# Table of mean nearest-neighbour distance, formation energy and density of states near the Fermi level: crystals that contain carbon

Listed here are the mean nearest-neighbour distance, formation energy and density of states near the Fermi level of 9 crystals that contain carbon, as obtained from PBEsol calculations run in Quantum ESPRESSO 7.5. The mean atomic mass column needs no calculation, since it follows from the formula alone.

```json
[
  {"crystal": "Sc2Nb2CN3 (R-3m)", "mean nearest-neighbour distance (Å)": 2.2012, "formation energy (eV/atom)": -1.292, "mean atomic mass (u)": 41, "DOS within 0.2 eV of the Fermi level (states/eV per atom)": 0.33},
  {"crystal": "Nb3CrC2N2 (Cm)", "mean nearest-neighbour distance (Å)": 2.1187, "formation energy (eV/atom)": -0.642, "mean atomic mass (u)": 48, "DOS within 0.2 eV of the Fermi level (states/eV per atom)": 0.35},
  {"crystal": "TaSiC2 (P6_3mc)", "mean nearest-neighbour distance (Å)": 1.9552, "formation energy (eV/atom)": 0.093, "mean atomic mass (u)": 58, "DOS within 0.2 eV of the Fermi level (states/eV per atom)": 0.36},
  {"crystal": "HfSi2Ge2C (Imm2)", "mean nearest-neighbour distance (Å)": 2.1766, "formation energy (eV/atom)": 0.119, "mean atomic mass (u)": 65, "DOS within 0.2 eV of the Fermi level (states/eV per atom)": 0.36},
  {"crystal": "HfTa2Nb2C5 (Cm)", "mean nearest-neighbour distance (Å)": 2.2213, "formation energy (eV/atom)": -0.746, "mean atomic mass (u)": 79, "DOS within 0.2 eV of the Fermi level (states/eV per atom)": 0.31},
  {"crystal": "Hf2TaC3 (I4/mmm)", "mean nearest-neighbour distance (Å)": 2.2452, "formation energy (eV/atom)": -0.929, "mean atomic mass (u)": 96, "DOS within 0.2 eV of the Fermi level (states/eV per atom)": 0.22},
  {"crystal": "Hf2TaWC4 (C2/m)", "mean nearest-neighbour distance (Å)": 2.2216, "formation energy (eV/atom)": -0.713, "mean atomic mass (u)": 96, "DOS within 0.2 eV of the Fermi level (states/eV per atom)": 0.31},
  {"crystal": "Ta3WC4 (R-3m)", "mean nearest-neighbour distance (Å)": 2.2003, "formation energy (eV/atom)": -0.477, "mean atomic mass (u)": 97, "DOS within 0.2 eV of the Fermi level (states/eV per atom)": 0.34},
  {"crystal": "Ta4BC (I422)", "mean nearest-neighbour distance (Å)": 2.4252, "formation energy (eV/atom)": -0.372, "mean atomic mass (u)": 124, "DOS within 0.2 eV of the Fermi level (states/eV per atom)": 0.49}
]
```

There is a tendency for the mean nearest-neighbour distance to be larger when the mean atomic mass is higher. One exception is TaSiC2. Its mean atomic mass is higher than that of Sc2Nb2CN3 (58 u against 41 u), and still its mean nearest-neighbour distance, at 1.9552 Å, is smaller than that of Sc2Nb2CN3, at 2.2012 Å.